Mean nearest-neighbour distances computed for crystals of space group Pm that contain phosphorus

Calculations with PBE in VASP 6.6.1 were carried out for 10 crystals of space group Pm that contain phosphorus, and the resulting mean nearest-neighbour distances are tabulated below. The mean atomic mass column follows directly from the formula, not from the calculations.

| crystal | mean nearest-neighbour distance (Å) | mean atomic mass (u) |
|---|---|---|
| Li2PH2Cl | 1.915 | 13.7 |
| Al3GaB2P6 | 2.161 | 29.8 |
| Al8As3P5 | 2.399 | 37.2 |
| Al2InBP4 | 2.229 | 37.9 |
| Al2Ga6Sb2AsP5 | 2.428 | 59.1 |
| AlSb5P6 | 2.564 | 68.5 |
| AlSb3As2P2 | 2.560 | 75.5 |
| AlIn3SbAs2P | 2.569 | 84.3 |
| K2CdPbSbP | 2.961 | 91.8 |
| GaIn5Sb3AsP2 | 2.649 | 95.5 |

The mean nearest-neighbour distance ranges from 1.915 Å for Li2PH2Cl to 2.961 Å for K2CdPbSbP. Crystals with a larger mean nearest-neighbour distance tend to have a higher mean atomic mass as well. An exception is Al8As3P5: its mean nearest-neighbour distance is larger than that of Al2InBP4 (2.399 Å against 2.229 Å), yet its mean atomic mass is lower (37.2 u against 37.9 u).